Calculations with r2SCAN in the unnamed code were carried out for 7 point defects in crystals that contain tellurium, and the resulting density of states near the Fermi level and maximum shift of a host atom are collected in the table.

```
crystal     crystal structure                                            defect  DOS within 0.4 eV of the Fermi level (states/eV per atom)  max. shift of a host atom (Å)
Sn4TeSe2S5                 Cm  Se-on-S antisite (site 3 of 4), cell of 24 atoms                                                       0.09                          0.022
Re3MoTe4S4                R3m                 Re interstitial, cell of 49 atoms                                                       0.19                          1.361
TaTeS                   F-43m                 Ta interstitial, cell of 25 atoms                                                       0.38                          0.268
In4Te3                   R-3m                  O interstitial, cell of 29 atoms                                                       0.39                          0.768
SnTe2                   Fd-3m                      Sn vacancy, cell of 23 atoms                                                       0.45                          1.387
Y8SbAs3Te4               R-3m                  Y interstitial, cell of 33 atoms                                                       0.45                          0.513
La2BiTe              I4_1/amd               Bi-on-Te antisite, cell of 32 atoms                                                       0.46                          0.015
```

The smallest maximum shift of a host atom is obtained for the Bi-on-Te antisite in La2BiTe (0.015 Å) and the largest maximum shift of a host atom for the Sn vacancy in SnTe2 (1.387 Å). The values of density of states near the Fermi level show no clear dependence on maximum shift of a host atom here.